Calculation of densities of states near the Fermi level for crystals that contain phosphorus

Below, 12 crystals that contain phosphorus are listed together with their densities of states near the Fermi level, which were obtained from PBEsol calculations in GPAW. Prior to these calculations, all structures were relaxed with PBE. The mean atomic mass in the table is not a result of the calculations but follows from the formula.

```
crystal    structure  DOS within 0.2 eV of the Fermi level (states/eV per atom)  mean atomic mass (u)
Au2PbP2         Cmcm                                                       0.33                 132.6
AlGa3Bi3P         Cm                                                       0.09                 111.8
CsHf2P2       I4/mmm                                                       0.49                 110.4
Y2PTe2S        P-3m1                                                       0.95                  82.7
Zn2SnSbP        P4mm                                                       0.34                  80.4
AlInSbP          R3m                                                       0.08                  73.6
Nb2AsP          Imm2                                                       0.18                  72.9
Zn2CdAsP        P4mm                                                       0.24                  69.8
LaNi2P2       I4/mmm                                                       0.38                  63.6
CeFeCoP2       I-4m2                                                       1.27                  63.4
Ti2P           P-62m                                                       0.87                  42.2
MgCuPCl         Pmm2                                                       0.26                  38.6
```

In this set, the mean atomic mass and the density of states near the Fermi level appear to be unrelated. The mean atomic mass is nearly the same for LaNi2P2 (63.6 u) and CeFeCoP2 (63.4 u), but the density of states near the Fermi level differs clearly: 0.38 states/eV per atom against 1.27 states/eV per atom. Of all entries, CeFeCoP2 has the highest density of states near the Fermi level, at 1.27 states/eV per atom, while AlInSbP has the lowest, at 0.08 states/eV per atom.